**Transverse speed of sound, mean nearest-neighbour distance and maximum zone-centre phonon frequency without LO shift, crystals of space group P3m1 that contain phosphorus**

Transverse speed of sound, mean nearest-neighbour distance and maximum zone-centre phonon frequency without LO shift were calculated for 16 crystals of space group P3m1 that contain phosphorus with GFN1-xTB in tblite 0.8.0 and are collected below.

```
crystal     transverse speed of sound (km/s)  mean nearest-neighbour distance (Å)  max. phonon at Γ, no LO shift (cm⁻¹)
Al3AsP2                                 3.51                               2.3888                                 414.0
GaAlP2                                  3.55                               2.4109                                 369.6
Al5InP6                                 3.41                               2.4130                                 406.8
Al4Ga2As5P                              2.75                               2.4195                                 417.4
Al3Ga3As5P                              2.64                               2.4263                                 403.8
AlInP2                                  2.85                               2.4371                                 371.8
Al2Ga4As5P                              2.59                               2.4469                                 347.5
Ga3AsP2                                 2.93                               2.4482                                 327.8
Al2Ga6As7P                              2.53                               2.4555                                 398.0
Ga6SbAs2P3                              2.53                               2.4687                                 340.9
GaInAsP                                 2.34                               2.4776                                 319.8
AlIn2P3                                 2.60                               2.4867                                 368.4
AlIn5P6                                 2.48                               2.5324                                 374.0
In3AsP2                                 2.06                               2.5866                                 337.0
In6AsP5                                 2.21                               2.5886                                 351.7
In3As2P                                 1.77                               2.6023                                 331.8
```

- Range of transverse speed of sound: from 1.77 km/s for In3As2P to 3.55 km/s for GaAlP2.
- Crystals with a larger mean nearest-neighbour distance mostly have a lower transverse speed of sound.
- Counterexample: mean nearest-neighbour distance of Ga3AsP2 is larger than that of Al3Ga3As5P (2.4482 Å, 2.4263 Å), yet the transverse speed of sound of Ga3AsP2 is higher (2.93 km/s, 2.64 km/s).
- Al3AsP2 3.51 km/s, Ga3AsP2 2.93 km/s, In3AsP2 2.06 km/s. Transverse speed of sound decreases with each step down the group.
- The 10 crystals that contain aluminium average 2.89 km/s in transverse speed of sound. The others average 2.31 km/s.

Calculations like these say nothing about whether each crystal can actually be made. Some of them exist only on paper.